# The density and electron mean free path at 300 K of crystals of space group I4/mmm

For 10 crystals of space group I4/mmm, we calculated the density and electron mean free path at 300 K with PBEsol, using the unnamed code, and gathered the results in the table. The average atomic mass comes from the chemical formula rather than from the calculations.

| crystal | density (g/cm³) | mean atomic mass (u) | electron mean free path at 300 K (nm) |
|---|---|---|---|
| Al4Ag | 4.4 | 43 | 14 |
| HfAl3 | 6.4 | 65 | 16 |
| Zr3TiN4 | 7.0 | 47 | 4 |
| Pd3Mo | 11.9 | 104 | 7 |
| TiH2 | 4.0 | 17 | 7 |
| W2Mo3 | 14.1 | 131 | 14 |
| CuAg2 | 10.4 | 93 | 37 |
| NbPd3 | 11.4 | 103 | 12 |
| V2Sn | 7.9 | 74 | 7 |
| TaGa3 | 10.5 | 98 | 17 |

No crystal in the table exceeds the electron mean free path at 300 K of CuAg2, at 37 nm, and none falls below that of Zr3TiN4, at 4 nm. Sorting the crystals by electron mean free path at 300 K does not bring any clear order to their mean atomic masses.